### Electron affinity and ionisation energy of sheets that contain tellurium

The following table collects calculated electron affinity and ionisation energy for 7 sheets that contain tellurium. We obtain them with HSE06@PBE in GPAW. The crystal structures come from an earlier relaxation with PBE.

| crystal | electron affinity (eV) | ionisation energy (eV) |
|---|---|---|
| TeO2 | 3.141 | 6.844 |
| Ga3Te2S | 3.478 | 5.911 |
| GaInTe2 | 3.912 | 5.710 |
| PtTeS | 4.164 | 5.063 |
| Sb2Te2O | 3.513 | 5.017 |
| MoTe2 | 3.397 | 4.975 |
| WTeSe | 3.312 | 4.931 |

The ionisation energy does not follow the electron affinity in any clear way here.